Calculations with PET-OMAD-S in UPET were carried out for 12 elemental crystals, and the resulting Debye temperature and estimated Vickers hardness are collected below.

| crystal | elastic Debye temperature (K) | estimated Vickers hardness (GPa) |
|---|---|---|
| C (P6_3/mmc) | 2152 | 74 |
| C (diamond) | 2108 | 71 |
| C (I4/mmm) | 2004 | 63 |
| Si (Cmcm) | 533 | 7 |
| Si (R-3) | 505 | 6 |
| Si (Ia-3) | 491 | 6 |
| Si (I4/mmm) | 484 | 5 |
| Ge (diamond) | 318 | 6 |
| Ge (P4_32_12) | 294 | 5 |
| Ge (Ia-3) | 275 | 5 |
| Ge (I4/mmm) | 274 | 4 |
| Sn (diamond) | 184 | 3 |

Values of the Debye temperature range from 184 K for Sn to 2152 K for C (P6_3/mmc). A higher Debye temperature mostly goes with a higher estimated Vickers hardness. The tendency does not hold for Si (I4/mmm) compared with Ge (diamond). With Debye temperature values of 484 K and 318 K, their estimated Vickers hardnesses are 5 GPa and 6 GPa, so the estimated Vickers hardness of Si (I4/mmm) is lower. Averaged over the 3 crystals that contain carbon, the Debye temperature is 2088 K. For the remaining crystals the average is 373 K.